### Films that contain oxygen: ionisation energy, electron affinity and minimum direct gap

The ionisation energy, electron affinity and minimum direct gap shown for the following 11 films that contain oxygen were obtained by calculation, with AM05 as the method and SIESTA 5.4.2 as the code. All geometries had been relaxed with PBEsol prior to the calculations reported here.

```
crystal         crystal structure                    film  ionisation energy (eV)  electron affinity (eV)  minimum direct gap (eV)
SiO2(100)                  rutile                  18.9 Å                     8.4                   3.941                     4.46
HfTiO4(100)               P-42_1m                   4.7 Å                     7.6                   3.910                     3.68
CdAs2O6(11-20)              P-31m                   9.8 Å                     7.4                   6.008                     1.47
BeO(10-10)               wurtzite                   7.0 Å                     7.4                   1.326                     6.14
Ga2O3(0001)                  R-3c                   6.7 Å                     7.2                   3.949                     3.30
ZrHfO4(100)                  Cmmm                  10.2 Å                     6.8                   4.270                     2.60
Al2O3(0001)                     –  9 Å, Al at the surface                     6.7                   1.632                     5.08
TiO2(101)                P4_2/mnm                   7.4 Å                     6.3                   4.367                     1.89
BaCaZr2O6(100)               Imm2                   8.8 Å                     5.7                   2.118                     3.56
In2O3(0001)                  R-3c                   4.9 Å                     5.6                   4.221                     1.35
MgSnO2(010)                P2_1/m                   3.5 Å                     4.4                   2.707                     1.72
```

- On the whole, the minimum direct gap and the electron affinity move in opposite directions: a larger minimum direct gap mostly goes with a smaller electron affinity.
- The trend does not hold for Ga2O3(0001) and MgSnO2(010). Although Ga2O3(0001) has a larger minimum direct gap (3.30 eV versus 1.72 eV), its electron affinity is larger, at 3.949 eV compared with 2.707 eV.
- The minimum direct gap is largest for BeO(10-10) and smallest for In2O3(0001), with values of 6.14 eV and 1.35 eV.